Films with (10-10) faces: mean nearest-neighbour distance and work function

Let us work through a set of 8 films with (10-10) faces. Their mean nearest-neighbour distance and work function were calculated with GPAW 26.7.0 at the PBEsol level and are listed below.

| crystal | crystal structure | film | mean nearest-neighbour distance (Å) | work function (eV) |
|---|---|---|---|---|
| In(10-10) | hcp | 5.8 Å | 3.1243 | 4.1 |
| Na3Bi(10-10) | – | 9 Å, Na at the surface | 3.0176 | 3.1 |
| Al(10-10) | hcp | 12.3 Å | 2.7978 | 4.1 |
| Zn3Pb2(10-10) | – | 11 Å, Pb at the surface | 2.5860 | 3.7 |
| AlCu2Sn(10-10) | – | 7 Å, Al at the surface | 2.4764 | 4.3 |
| Al3NiCu2(10-10) | P-3m1 | 10.7 Å | 2.4679 | 4.5 |
| Zr4PN3(10-10) | – | 11 Å, P at the surface | 2.3130 | 4.9 |
| Mo3AsC2(10-10) | – | 8 Å, As at the surface | 2.1900 | 5.0 |

- Reading down the work function column, Mo3AsC2(10-10) has the largest value at 5.0 eV, and Na3Bi(10-10) has the smallest at 3.1 eV.
- Comparing the columns, crystals with a larger work function mostly have a smaller mean nearest-neighbour distance.
- Compare In(10-10) and Zn3Pb2(10-10). In(10-10) has the larger work function, 4.1 eV against 3.7 eV. But its mean nearest-neighbour distance, 3.1243 Å, is larger than the 2.5860 Å of Zn3Pb2(10-10).